For 11 point defects in crystals that contain copper, the substitution energy, distance to the site's neighbours and density of states near the Fermi level were calculated with r2SCAN, using VASP 6.6.1, and are collected in the table below.

| crystal | crystal structure | defect | substitution energy (eV) | mean distance to neighbours (Å) | DOS within 0.4 eV of the Fermi level (states/eV per atom) |
|---|---|---|---|---|---|
| Ti3Cu | Cu3Au type | Ta-doped, cell of 32 atoms | 0.11 | 2.8106 | 1.4 |
| GaCuSn2O6 | R3 | Pb-doped, cell of 40 atoms | 2.60 | 2.4179 | 0.6 |
| Cu3AsS4 | P-43m | Si-doped, cell of 32 atoms | -2.02 | 2.1622 | 0.4 |
| TlCu2Te2 | I4/mmm | Mn-doped, cell of 25 atoms | -0.81 | 2.8070 | 0.4 |
| CuAg | R-3m | Zn-doped, cell of 32 atoms | -0.43 | 2.7719 | 0.3 |
| Cu3Au | Cu3Au type | Ag-doped, cell of 32 atoms | 0.33 | 2.7133 | 0.3 |
| CaCuP | P6_3/mmc | Pb-doped, cell of 24 atoms | 2.83 | 2.6474 | 0.3 |
| Al3Cu2 | P-3m1 | Au-doped, cell of 30 atoms | -0.26 | 2.6968 | 0.2 |
| AlCuPt2 | P4/mmm | Ga-doped, cell of 32 atoms | 0.94 | 2.7119 | 0.2 |
| AlCu | WC type | Co-doped, cell of 36 atoms | -0.55 | 2.6351 | 0.2 |
| Li2CuP | P6_3/mmc | Pb-doped, cell of 32 atoms | 3.24 | 2.8896 | 0.1 |

Comparing the distance to the site's neighbours with the substitution energy, no clear pattern appears in these data. The largest distance to the site's neighbours belongs to Pb-doped Li2CuP, at 2.8896 Å. The smallest distance to the site's neighbours belongs to Si-doped Cu3AsS4, at 2.1622 Å. The distance to the site's neighbours of Pb-doped CaCuP (2.6474 Å) is close to that of Co-doped AlCu (2.6351 Å). Their substitution energy, however, differs clearly, at 2.83 eV against -0.55 eV. All defects are taken as neutral. Their energies refer to atoms exchanged with the pure elements.